Calculations with HSE06 in VASP gave the gap between filled and empty levels and maximum atomic spin moment of 6 carbon-doped crystals that contain nitrogen. These values are collected in the table. The geometries were not relaxed in these runs. They had been relaxed with r2SCAN before.

| crystal | crystal structure | defect | gap between filled and empty levels (eV) | max. spin moment of an atom (μB) |
|---|---|---|---|---|
| ScAlN2 | P3m1 | C-doped, cell of 36 atoms | 0.0 | 0.399 |
| Mg3N2 | P6_3/mmc | C-doped, cell of 70 atoms | 1.1 | 0.353 |
| Sr6GaN5 | P6_3/mcm | C-doped, cell of 24 atoms | 1.1 | 0.352 |
| Al5GaN6 | P31m | C-doped, cell of 36 atoms | 0.0 | 0.321 |
| Si2GeN4 | Imma | C-doped, cell of 28 atoms | 0.8 | 0.319 |
| Zn3MoN4 | Pmn2_1 | C-doped, cell of 32 atoms | 1.0 | 0.280 |

The gap between filled and empty levels and the maximum atomic spin moment are not clearly related here.